# Values of shear modulus and maximum zone-centre phonon frequency without LO shift for crystals that contain molybdenum

Values of shear modulus and maximum zone-centre phonon frequency without LO shift are given for 10 crystals that contain molybdenum. They were obtained from PBEsol calculations run in SIESTA.

```
crystal	shear modulus (GPa)	max. phonon at Γ, no LO shift (cm⁻¹)
AgMo3 (Cu3Au type)	94	246
TiMoN2 (P-3m1)	232	628
HfMoN2 (P-3m1)	206	578
HfMoN2 (P-6m2)	194	555
TiNb2MoN4 (P3m1)	214	614
Re3MoO12 (Im-3m)	131	957
WMoN2 (Pmm2)	170	589
HfCrMo2 (P2/m)	75	257
TaW2Mo (Pmmm)	130	256
TaMo (Cmmm)	86	230
```

The table shows a broad positive relation between maximum zone-centre phonon frequency without LO shift and shear modulus: a higher maximum zone-centre phonon frequency without LO shift usually accompanies a higher shear modulus. An exception is Re3MoO12: its maximum zone-centre phonon frequency without LO shift is higher than that of HfMoN2 (P-3m1) (957 cm⁻¹ against 578 cm⁻¹), yet its shear modulus is lower (131 GPa against 206 GPa). A further exception is HfCrMo2. Its maximum zone-centre phonon frequency without LO shift of 257 cm⁻¹ is higher than the 246 cm⁻¹ of AgMo3, yet its shear modulus of 75 GPa is lower than the 94 GPa of AgMo3.